The table below lists the density and lattice parameter a of 6 crystals with the zinc-blende structure, calculated with SevenNet-l3i5 in SevenNet. Unlike the other columns, the mean atomic mass comes straight from the formula and not from the calculations.

| crystal | density (g/cm³) | a (Å) | mean atomic mass (u) |
|---|---|---|---|
| PtSi | 9.29 | 5.42 | 111.58 |
| AlP | 2.31 | 5.50 | 28.98 |
| ZnSe | 5.07 | 5.74 | 72.18 |
| GaSb | 5.42 | 6.17 | 95.74 |
| GePb | 6.93 | 6.45 | 139.91 |
| TlBi | 7.75 | 7.08 | 206.68 |

On the whole, the mean atomic mass rises with the density: where the density is higher, the mean atomic mass is mostly higher too. One exception is PtSi, whose density of 9.29 g/cm³ is higher than the 6.93 g/cm³ of GePb, whilst its mean atomic mass, 111.58 u, is lower than 139.91 u. Why is GePb less dense than PtSi when its atoms are heavier? They take up more room: 33.5 Å³ per atom for GePb and 19.9 Å³ for PtSi. With density equal to mean atomic mass over volume per atom, this accounts for the difference.